Defect formation energy and maximum shift of a host atom of carbon vacancies

The table listed the defect formation energy and maximum shift of a host atom of 9 carbon vacancies, calculated with SevenNet-l3i5 in SevenNet 0.13.0.

```
crystal    crystal structure                                      defect  defect formation energy (eV)  max. shift of a host atom (Å)
Ta2C               CdI2 type                 C vacancy, cell of 26 atoms                         2.333                           0.02
SnC              zinc blende                 C vacancy, cell of 31 atoms                         1.335                           0.03
Hf3CN2                  Immm                 C vacancy, cell of 29 atoms                         1.842                           0.03
HfTa2C3                 P2/m   C vacancy (site 3 of 4), cell of 23 atoms                         1.202                           0.09
Ti2Mo2C3                 R3m   C vacancy (site 2 of 3), cell of 27 atoms                         1.227                           0.09
Ti6AlSiC4              P-6m2   C vacancy (site 2 of 2), cell of 47 atoms                         1.882                           0.10
ZrTi2C3                P-3m1  C vacancy (next to 6 Ti), cell of 23 atoms                         0.167                           0.12
HfC              zinc blende                 C vacancy, cell of 31 atoms                         1.232                           0.13
GeC                     Imm2   C vacancy (site 1 of 3), cell of 29 atoms                         0.322                           1.83
```

A larger maximum shift of a host atom mostly went together with a lower defect formation energy. Compared with the C vacancy in SnC, the C vacancy in Ti6AlSiC4 had a larger maximum shift of a host atom, 0.10 Å against 0.03 Å, but a higher defect formation energy, 1.882 eV against 1.335 eV, contrary to the tendency. The C vacancy in HfC and the C vacancy in HfTa2C3 likewise did not follow the tendency: with 0.13 Å against 0.09 Å, the C vacancy in HfC had the larger maximum shift of a host atom, while its defect formation energy was higher, at 1.232 eV against 1.202 eV for the C vacancy in HfTa2C3. The highest defect formation energy was calculated for the C vacancy in Ta2C, at 2.333 eV, and the lowest defect formation energy for the C vacancy in ZrTi2C3, at 0.167 eV. The energies listed were for neutral defects, where atoms were exchanged with the pure elements.